Computed minimum direct gap, estimated Vickers hardness and Poisson's ratio for crystals that contain nitrogen

We calculate minimum direct gap, estimated Vickers hardness and Poisson's ratio for 9 crystals that contain nitrogen with PBE, running the unnamed code, and list the results below.

| crystal | minimum direct gap (eV) | estimated Vickers hardness (GPa) | Poisson's ratio |
|---|---|---|---|
| AlGa5N6 (Cm) | 2.0 | 16.08 | 0.248 |
| GaN (wurtzite) | 1.7 | 15.73 | 0.248 |
| GeSn2N4 (I-42d) | 0.4 | 7.73 | 0.250 |
| Al5InN6 (P31m) | 2.9 | 16.05 | 0.253 |
| AlGa4InN6 (Cm) | 1.5 | 14.27 | 0.261 |
| SiGe5N8 (I-4) | 2.0 | 16.05 | 0.267 |
| Ga3InN4 (P3m1) | 0.6 | 12.64 | 0.270 |
| GeSn5N8 (I-4) | 0.3 | 7.01 | 0.279 |
| Ga5In3N8 (P3m1) | 0.3 | 11.47 | 0.279 |

The estimated Vickers hardness and the minimum direct gap tend to rise together here: a higher estimated Vickers hardness usually comes with a larger minimum direct gap. Not every pair follows the pattern. For AlGa5N6 and Al5InN6, the estimated Vickers hardnesses are 16.08 GPa and 16.05 GPa, so AlGa5N6 has the higher estimated Vickers hardness, yet the minimum direct gaps are 2.0 eV and 2.9 eV, and the minimum direct gap of AlGa5N6 is the smaller one. We split the table: 3 crystals contain aluminium and average 2.1 eV for the minimum direct gap, the remaining ones 0.9 eV.